## Calculated elastic constant C12 and maximum zone-centre phonon frequency without LO shift of crystals that contain silver

Calculations with PBEsol in VASP supplied the elastic constant C12 and maximum zone-centre phonon frequency without LO shift shown below for 18 crystals that contain silver.

```
crystal        structure  C12 (GPa)  max. phonon at Γ, no LO shift (cm⁻¹)
CdCuAgSiSe4          I-4       57.5                                395.38
AgHF2               R-3m       41.5                               1578.38
AgAu2N            P4/mmm       90.4                                512.10
Cs2TiAg2Te4     P4_2/mcm       12.1                                280.81
InAgO2              R-3m       73.2                                600.65
LaAl3Ag2          P6/mmm       55.1                                382.49
SrAg2Se2           P-3m1       42.9                                167.00
LiAgB2Te4            I-4       38.1                                539.82
Mg2CdAg          Heusler       57.7                                225.02
In4NiAg           P4/mmm       55.5                                187.76
AgBr         zinc blende       35.5                                115.51
MgAlAg2          Heusler       84.5                                252.12
InAg2Au           P4/mmm      119.0                                153.72
MgAg2        cubic Laves       71.8                                265.40
CuAg2Sn          Heusler      107.6                                147.55
ScInAg2O4          P-3m1       71.2                                658.87
Al2CuAgO4          P-6m2       82.0                                809.00
TaNbAg2O6            R-3      130.3                                882.73
```

Across the table, the elastic constant C12 does not follow the maximum zone-centre phonon frequency without LO shift in any evident way.